**Computed net spin moment per atom and band gap across crystals that contain manganese**

For this screening we calculated the net spin moment per atom and band gap of 12 crystals that contain manganese using HSE03 as implemented in the unnamed plane-wave code, and the results are collected in the table. Structural relaxation was done in a separate step with PBE, ahead of these calculations. The mean atomic mass listed for each crystal is fixed by its formula and is not an outcome of the calculations.

| crystal | structure | net moment per atom (μB) | band gap (eV) | mean atomic mass (u) |
|---|---|---|---|---|
| NaMnO2 | C2/m | 0.000 | 3.741 | 27.48 |
| MnO | R-3m | 0.000 | 2.660 | 35.47 |
| K2MgMnF6 | C2/m | 0.500 | 5.060 | 27.14 |
| Na2MgMn3O8 | R-3m | 0.643 | 2.783 | 25.94 |
| Li2MgMn3O8 | R-3m | 0.643 | 3.272 | 23.64 |
| Li2Mn3CdO8 | R-3m | 0.643 | 2.693 | 29.94 |
| NaLiMgMn3O8 | R3m | 0.643 | 3.078 | 24.79 |
| Ba2MnO3 | C2/c | 0.833 | 2.364 | 62.93 |
| Na2MnFeF6 | C2/m | 0.900 | 3.001 | 27.08 |
| MnAgO2 | P6_3/mmc | 1.000 | 0.000 | 48.70 |
| Mn3GaN | Pm-3m | 1.910 | 0.000 | 49.71 |
| Mn3GaP | Pm-3m | 2.273 | 0.000 | 53.10 |

As a rule, though not without exceptions, a crystal with a larger net spin moment per atom in this table has a smaller band gap. Not every crystal fits, though. Li2MgMn3O8 has a net spin moment per atom of 0.643 μB against 0.000 μB for MnO, but its band gap, at 3.272 eV, is larger than the 2.660 eV of MnO.